# Arsenic-doped crystals: substitution energy, change in volume per atom and distance to the site's neighbours

The table below lists the substitution energy, change in volume per atom and distance to the site's neighbours of 11 arsenic-doped crystals, calculated with PBE+D3(BJ) in the unnamed code.

```
crystal      crystal structure                                                                defect  substitution energy (eV)  change in volume (%)  mean distance to neighbours (Å)
WTe2                    Pmn2_1                                            As-doped, cell of 24 atoms                       0.3                  -2.4                            2.561
InSe                       R3m                                            As-doped, cell of 28 atoms                       1.5                  -0.5                            2.617
NbMoS4                      Cm                                            As-doped, cell of 36 atoms                       1.9                  -0.1                            2.591
VSe2                 CdI2 type  As-doped, +1.5% biaxial strain in the (0001) plane, cell of 24 atoms                       1.0                  -1.4                            2.496
WMo3S8                    Pmm2                                            As-doped, cell of 24 atoms                       2.1                  -0.4                            2.529
VWO4                     P-6m2                                            As-doped, cell of 24 atoms                       4.4                   5.8                            2.562
MnBi2Te2Se2                 Cm                                            As-doped, cell of 28 atoms                       1.0                  -1.0                            2.822
W4SeS7                    P3m1                                            As-doped, cell of 48 atoms                       1.6                  -0.3                            2.554
W3MoTe8                     Pm                                            As-doped, cell of 24 atoms                       0.4                  -1.7                            2.602
VWSeS3                    P3m1                                            As-doped, cell of 24 atoms                       1.6                  -1.0                            2.557
Hf2Se3S                   P3m1                                            As-doped, cell of 24 atoms                       2.6                  -1.1                            2.650
```

Where the change in volume per atom is larger, the substitution energy is in most cases higher too. For As-doped W4SeS7 and As-doped Hf2Se3S, the tendency is reversed. Although As-doped W4SeS7 has the larger change in volume per atom (-0.3 % against -1.1 %), its substitution energy of 1.6 eV is lower than that of As-doped Hf2Se3S, 2.6 eV. Among these crystals, the highest substitution energy belongs to As-doped VWO4, at 4.4 eV, and the lowest to As-doped WTe2, at 0.3 eV. A mean substitution energy of 0.6 eV holds for the 3 crystals that contain tellurium, against 2.1 eV for all others.

All defects here carry no charge. Their energies refer to atoms exchanged with the pure elements.